# Calculated maximum atomic spin moment and gap between filled and empty levels of point defects in crystals that contain zirconium

Below are calculated values of the maximum atomic spin moment and gap between filled and empty levels for 7 point defects in crystals that contain zirconium. The method is revPBE, and the program is SIESTA 5.4.2. Before these calculations, the structures were relaxed with PBEsol.

```
crystal    crystal structure                            defect  max. spin moment of an atom (μB)  gap between filled and empty levels (eV)
BaZrO3                I4/mcm                           8.33% N                             0.736                                     0.000
Zr3HfO8                P-4m2      Hf vacancy, cell of 47 atoms                             0.682                                     0.272
ZrHfO4                 P-4m2      Hf vacancy, cell of 23 atoms                             0.660                                     0.261
ZrHf2TiO8                 Pm        In-doped, cell of 24 atoms                             0.350                                     0.051
ZrHfPb2O6                R3m  H interstitial, cell of 31 atoms                             0.317                                     0.248
ZrTiO4                 I-4m2        In-doped, cell of 30 atoms                             0.186                                     0.015
ZrHf3O8                 Pmm2        Bi-doped, cell of 24 atoms                             0.169                                     0.064
```

For these crystals, the maximum atomic spin moment and the gap between filled and empty levels appear unrelated.